### Computed maximum atomic spin moment and maximum gap near the Fermi level of selected point defects in crystals that contain yttrium

The table below lists the maximum atomic spin moment and maximum gap near the Fermi level of 6 point defects in crystals that contain yttrium, calculated with PBE in VASP. Structural relaxation had been done earlier, with r2SCAN.

```
crystal   crystal structure                                      defect  max. spin moment of an atom (μB)  max. gap near the Fermi level (eV)
LaY3O6                 P3m1                  Ca-doped, cell of 40 atoms                              0.17                               4.103
YAlO3                   R32                  Ge-doped, cell of 40 atoms                              0.31                               1.913
LaYNb2O8                 C2  Nb vacancy (site 2 of 2), cell of 23 atoms                              0.34                               2.490
La5YO9                   Cm  La vacancy (site 1 of 5), cell of 44 atoms                              0.46                               3.841
LuYTa2O8                 C2     far pair of N dopants, cell of 24 atoms                              0.47                               2.833
YNbO4                  P2/c                  Zr-doped, cell of 24 atoms                              0.59                               3.178
```

In this table, the maximum gap near the Fermi level and the maximum atomic spin moment show no clear relation to each other. Among the 3 crystals that contain lanthanum, the maximum gap near the Fermi level averages 3.478 eV, while the others average 2.641 eV. At 4.103 eV, the maximum gap near the Fermi level of Ca-doped LaY3O6 is the largest listed here. The smallest value, 1.913 eV, is that of Ge-doped YAlO3.